## Distance to the site's neighbours and change in volume per atom calculated for point defects in crystals that contain arsenic

Listed below are 17 point defects in crystals that contain arsenic together with their distance to the site's neighbours and change in volume per atom. Each value comes from a calculation with PET-OMAD-S+D3(BJ) in UPET 0.3.1.

```
crystal	crystal structure	defect	mean distance to neighbours (Å)	change in volume (%)
AlBAs2	R3m	S-doped, cell of 28 atoms	1.96	-1.442
AlIn5As2N4	Cm	Sn-doped, cell of 36 atoms	2.18	-0.035
In2AsP	P-4m2	C-doped, cell of 24 atoms	2.21	-3.415
Al2AsP	R3m	Ge-doped, cell of 28 atoms	2.40	0.527
GaInAs2	Cm	Zn-doped, cell of 24 atoms	2.41	-2.193
MgSiAs2	I-42d	S-doped, cell of 32 atoms	2.42	-1.012
In5As4P	R3m	Ga-doped, cell of 30 atoms	2.45	-1.407
AlGa2SbAs2	P3m1	5.56% Zn	2.49	-0.216
Al6Sb3As2P	P31m	16.7% Se	2.52	-1.940
Ga3As2P	P3m1	Sn-doped, cell of 24 atoms	2.53	3.048
Al4As2PN	Cm	Sb-doped, cell of 32 atoms	2.56	2.075
AlInAs2	P3m1	Mg-doped, cell of 36 atoms	2.57	0.789
Al4AsP3	R3m	Sn-doped, cell of 32 atoms	2.58	1.491
GaAs	Cmc2_1	Te-doped, +1% biaxial strain in the (10-10) plane, cell of 32 atoms	2.67	0.899
AlIn6As5P2	Cm	16.7% Pb	2.71	2.412
GaIn2AsP2	P3m1	12.5% Te	2.75	3.160
Ba3AlAs3	Cmce	Cs-doped, cell of 28 atoms	3.47	1.037
```

The distance to the site's neighbours ranges from 1.96 Å for S-doped AlBAs2 to 3.47 Å for Cs-doped Ba3AlAs3. The distance to the site's neighbours and the change in volume per atom mostly move in the same direction. A crystal with a larger distance to the site's neighbours usually also has a larger change in volume per atom. Compare Al6Sb3As2P with 16.7% Se and Sn-doped AlIn5As2N4: the distance to the site's neighbours is larger for Al6Sb3As2P with 16.7% Se (2.52 Å as opposed to 2.18 Å), yet the change in volume per atom of Al6Sb3As2P with 16.7% Se is smaller, at −1.940 % against −0.035 %. Another exception is Te-doped GaAs compared with Sn-doped Ga3As2P. The distance to the site's neighbours of Te-doped GaAs is larger, at 2.67 Å versus 2.53 Å, but its change in volume per atom (0.899 %) is smaller than that of Sn-doped Ga3As2P (3.048 %). Al6Sb3As2P with 16.7% Se and Mg-doped AlInAs2 have nearly the same distance to the site's neighbours (2.52 Å and 2.57 Å), yet their values of change in volume per atom differ clearly: −1.940 % and 0.789 %.